The table below lists the density of states near the Fermi level and mean nearest-neighbour distance of 8 crystals of space group R-3m. All values were calculated with PBE in SIESTA 5.4.2.

| crystal | DOS within 0.2 eV of the Fermi level (states/eV per atom) | mean nearest-neighbour distance (Å) |
|---|---|---|
| Li | 0.489 | 3.033 |
| SrLi2Ga | 0.615 | 2.863 |
| BaGaCu2 | 0.501 | 2.705 |
| Pd6GeBi | 0.584 | 2.657 |
| MgZn4GaOs2 | 0.391 | 2.643 |
| Li3Zn2 | 0.348 | 2.625 |
| Al2AsP | 0.325 | 2.579 |
| TiTaC2 | 0.288 | 2.202 |

No crystal here exceeds SrLi2Ga in density of states near the Fermi level, which reaches 0.615 states/eV per atom, and none falls below TiTaC2, which comes to 0.288 states/eV per atom. The density of states near the Fermi level and the mean nearest-neighbour distance move mostly in the same direction: a higher density of states near the Fermi level usually goes with a larger mean nearest-neighbour distance. Pd6GeBi and Li go against this tendency: Pd6GeBi has the higher density of states near the Fermi level (0.584 states/eV per atom against 0.489 states/eV per atom), yet its mean nearest-neighbour distance is smaller, 2.657 Å against 3.033 Å.